# Computed ionisation energy, electron affinity and band gap: films that contain phosphorus

For this exercise we took 11 films that contain phosphorus and calculated their ionisation energy, electron affinity and band gap with LDA, using SIESTA 5.4.2. The results are in the table. We did not relax the structures in this step. They had already been relaxed with PBEsol.

| crystal | crystal structure | film | ionisation energy (eV) | electron affinity (eV) | band gap (eV) |
|---|---|---|---|---|---|
| Al2GaAs2P(11-20) | P3m1 | 7.9 Å | 5.44 | 4.35 | 1.1 |
| Al3In2AsP4(11-20) | R3m | 8.0 Å | 5.53 | 4.22 | 1.3 |
| Ga5SbP4(100) | I-4m2 | 7.9 Å | 4.69 | 4.21 | 0.5 |
| In5As3P2(11-20) | R3m | 8.5 Å | 5.17 | 4.12 | 1.1 |
| GaAlP2(11-20) | P3m1 | 9.6 Å | 5.61 | 4.06 | 1.5 |
| MgSiP2(010) | Pna2_1 | 8.1 Å | 5.59 | 4.04 | 1.5 |
| GaInP2(11-20) | P3m1 | 4.0 Å | 5.68 | 3.87 | 1.8 |
| AlGa4P5(11-20) | R3m | 3.8 Å | 5.67 | 3.83 | 1.8 |
| Al3Ga2As3P2(010) | Cm | 4.0 Å | 5.66 | 3.79 | 1.9 |
| LiMnPO4(100) | I-4 | 4.8 Å | 4.82 | 2.88 | 1.9 |
| Na2PS3(110) | C2/m | 5.6 Å | 4.84 | 1.97 | 2.9 |

The largest electron affinity in the table belonged to Al2GaAs2P(11-20), with 4.35 eV, and the smallest to Na2PS3(110), with 1.97 eV. Next we compared the band gap with the electron affinity. Crystals with a larger band gap mostly had a smaller electron affinity, though not in every case. Not all crystals followed this. Compared with Ga5SbP4(100), Al2GaAs2P(11-20) had a larger band gap, 1.1 eV against 0.5 eV, and still a larger electron affinity, 4.35 eV against 4.21 eV.